Calculated values of the density of states near the Fermi level and mean nearest-neighbour distance are reported here for 17 single layers. All calculations used optB88-vdW as implemented in CP2K.

| crystal | DOS within 0.2 eV of the Fermi level (states/eV per atom) | mean nearest-neighbour distance (Å) |
|---|---|---|
| AuC12 | 0.10 | 1.58 |
| WMoTe4 | 0.15 | 2.79 |
| Nb2PdS6 | 0.17 | 2.43 |
| Si3SnPbC3 | 0.23 | 2.07 |
| LaYC2I2 | 0.27 | 2.31 |
| HfTaSe2S2 | 0.37 | 2.54 |
| HfSnTe4 | 0.39 | 2.92 |
| TaRe2SeS5 | 0.41 | 2.42 |
| ReWSe4 | 0.43 | 2.54 |
| NbSnSe4 | 0.53 | 2.66 |
| CaSiTe3 | 0.71 | 2.93 |
| TaSe2 | 0.83 | 2.62 |
| TaSeS | 0.85 | 2.53 |
| IrO2 | 0.87 | 2.03 |
| PtSeS | 0.89 | 2.47 |
| NbSe2 | 0.94 | 2.63 |
| ScCuAsCl | 0.99 | 2.50 |

Of all entries, the density of states near the Fermi level is highest for ScCuAsCl, at 0.99 states/eV per atom, and lowest for AuC12, at 0.10 states/eV per atom. The mean nearest-neighbour distance and the density of states near the Fermi level of these crystals do not appear to be related in any systematic way. Of the crystals listed, 3 contain carbon. Their mean density of states near the Fermi level is 0.20 states/eV per atom, while that of the others is 0.61 states/eV per atom. With mean nearest-neighbour distance values of 2.66 Å and 2.63 Å, NbSnSe4 and NbSe2 are close in this respect. Their density of states near the Fermi level, however, is 0.53 states/eV per atom and 0.94 states/eV per atom respectively.